12 point defects in crystals that contain oxygen listed. Their outward shift of the neighbours, maximum shift of a host atom and gap between filled and empty levels were calculated with r2SCAN, run in the unnamed code.

| crystal | crystal structure | defect | mean outward shift of neighbours (Å) | max. shift of a host atom (Å) | gap between filled and empty levels (eV) |
|---|---|---|---|---|---|
| BaO2 | Pnma | O vacancy (site 1 of 2), cell of 23 atoms | -1.107 | 1.12 | 3.9 |
| NaLiNb2O6 | R3 | Nb-on-Na antisite, cell of 40 atoms | -0.183 | 0.38 | 0.0 |
| Sc2GaInO6 | Cm | Ga-on-Sc antisite (site 2 of 2), cell of 30 atoms | -0.035 | 0.33 | 3.5 |
| ScTaO4 | P2/c | O vacancy (next to 2 Sc and 1 Ta), cell of 23 atoms | -0.020 | 0.06 | 1.2 |
| Hf2SiSnO8 | I-4m2 | Hf-on-Sn antisite, cell of 48 atoms | 0.003 | 0.05 | 4.3 |
| LiTaO3 | R3c | O vacancy, cell of 39 atoms | 0.024 | 0.11 | 0.9 |
| KZn2BBr2O3 | R32 | B vacancy, cell of 35 atoms | 0.033 | 0.11 | 0.3 |
| PbTiO3 | P2_1/m | O vacancy (1-fold site), cell of 29 atoms | 0.042 | 0.31 | 1.1 |
| ZrHf3O8 | Pmm2 | Hf vacancy (site 1 of 2), cell of 23 atoms | 0.043 | 0.25 | 0.8 |
| Cd2SiGeO6 | R3 | Cd-on-Ge antisite, cell of 40 atoms | 0.212 | 0.28 | 0.7 |
| K2WO4 | C2/m | O vacancy (site 1 of 3), cell of 27 atoms | 0.283 | 0.38 | 2.9 |
| CsAgO | I4/mmm | Cs-on-Ag antisite, cell of 36 atoms | 0.537 | 0.54 | 1.7 |

No clear link between gap between filled and empty levels and outward shift of the neighbours in this table. The Cs-on-Ag antisite in CsAgO has the largest outward shift of the neighbours in the table, 0.537 Å. The O vacancy in BaO2 has the smallest, -1.107 Å.